This table records the calculated maximum atomic spin moment and band gap for 11 films that contain oxygen. All calculations were done with HSE06 in the unnamed code. All structures used here had first been relaxed with r2SCAN.

| crystal | crystal structure | film | max. spin moment of an atom (μB) | band gap (eV) |
|---|---|---|---|---|
| TiRuO4(010) | Cmmm | 13.2 Å | 1.15 | 0.00 |
| Nb2Cu3O8(010) | P-1 | 14.4 Å | 0.76 | 0.54 |
| Ba3IrO6(010) | C2/m | 12.0 Å | 1.45 | 1.67 |
| Ba2FeBiO6(110) | Fm-3m | 5.8 Å | 2.48 | 2.27 |
| NbVO4(110) | I4_1md | 4.7 Å | 1.48 | 2.77 |
| VO2(101) | P4_2/mnm | 11.9 Å | 1.21 | 0.00 |
| CrIn2TeO8(010) | Cmmm | 3.4 Å | 1.91 | 1.71 |
| CrAg2O2(10-10) | P-3m1 | 10.1 Å | 2.60 | 0.00 |
| Mg4NiO5(100) | C2/m | 8.6 Å | 1.67 | 0.33 |
| TaCrO4(110) | I4_1md | 9.3 Å | 2.42 | 3.59 |
| NbNiO4(001) | P2/c | 9.9 Å | 0.92 | 1.89 |

In this table, the maximum atomic spin moment and the band gap showed no clear relation. Of the crystals in the table, CrAg2O2(10-10) had the largest maximum atomic spin moment, at 2.60 μB, and Nb2Cu3O8(010) the smallest maximum atomic spin moment, at 0.76 μB. Splitting the table gave a mean maximum atomic spin moment of 2.31 μB for the 3 crystals that contain chromium and of 1.39 μB for the rest.